Crystals that contain tin: effective hole mass and minimum direct gap

The table lists effective hole mass and minimum direct gap for 8 crystals that contain tin. All values were calculated with TASK in VASP. Structures were relaxed with r2SCAN before these calculations.

```
crystal       structure  hole mass (mₑ)  minimum direct gap (eV)
TiSnS4              I-4            1.05                     1.90
GaSnBO4            Pnma            1.83                     4.42
HfSnS4              I-4            1.39                     2.53
BaSrSn     half-Heusler            0.76                     1.03
Si5Sn              P3m1            0.19                     1.13
ZnGa2SnN4         I-42m            0.35                     1.61
TiSnO3           P2_1/m            1.30                     2.92
Ag2HgSnS4          Ama2            0.39                     0.42
```

The effective hole mass follows the minimum direct gap in most cases. A larger minimum direct gap tends to mean a larger effective hole mass. Si5Sn goes against this: its minimum direct gap is larger than that of Ag2HgSnS4 (1.13 eV against 0.42 eV), yet its effective hole mass is smaller (0.19 mₑ against 0.39 mₑ). GaSnBO4 has the largest minimum direct gap in the table, 4.42 eV. Ag2HgSnS4 has the smallest minimum direct gap, 0.42 eV.